Table of volume per atom, maximum zone-centre phonon frequency without LO shift, formation energy and density for crystals that contain titanium

For 8 crystals that contain titanium, the volume per atom, maximum zone-centre phonon frequency without LO shift, formation energy and density given below were calculated with PBE using CP2K.

| crystal | structure | volume per atom (Å³) | max. phonon at Γ, no LO shift (cm⁻¹) | formation energy (eV/atom) | density (g/cm³) |
|---|---|---|---|---|---|
| Ca2ZrTiO6 | I4/m | 12.5 | 798.8 | -3.1674 | 4.178 |
| Ti2C | R-3m | 13.3 | 632.0 | -0.6996 | 4.491 |
| HfTiSe4 | P-4m2 | 22.8 | 227.2 | -0.9040 | 6.573 |
| PbTiO3 | P4mm | 14.1 | 748.2 | -2.3186 | 7.153 |
| HfTiO4 | P-4m2 | 10.7 | 676.0 | -3.2086 | 7.544 |
| TiIrO4 | P2_1/c | 9.9 | 625.5 | -1.7230 | 8.514 |
| TiAlIrRu | P4mm | 14.2 | 403.8 | -0.8824 | 10.754 |
| TiW4 | R-3m | 15.9 | 286.3 | -0.0862 | 16.308 |

- As the formation energy increases, the maximum zone-centre phonon frequency without LO shift tends to decrease.
- One departure from the trend concerns Ti2C and HfTiSe4. The formation energy is -0.6996 eV/atom for Ti2C and -0.9040 eV/atom for HfTiSe4, while the maximum zone-centre phonon frequency without LO shift is 632.0 cm⁻¹ and 227.2 cm⁻¹ respectively, so the maximum zone-centre phonon frequency without LO shift of Ti2C is higher.
- Of the entries, 4 contain oxygen. Their maximum zone-centre phonon frequency without LO shift averages 712.1 cm⁻¹, against 387.3 cm⁻¹ for the others.
- Of all entries, the highest maximum zone-centre phonon frequency without LO shift belongs to Ca2ZrTiO6 (798.8 cm⁻¹) and the lowest maximum zone-centre phonon frequency without LO shift to HfTiSe4 (227.2 cm⁻¹).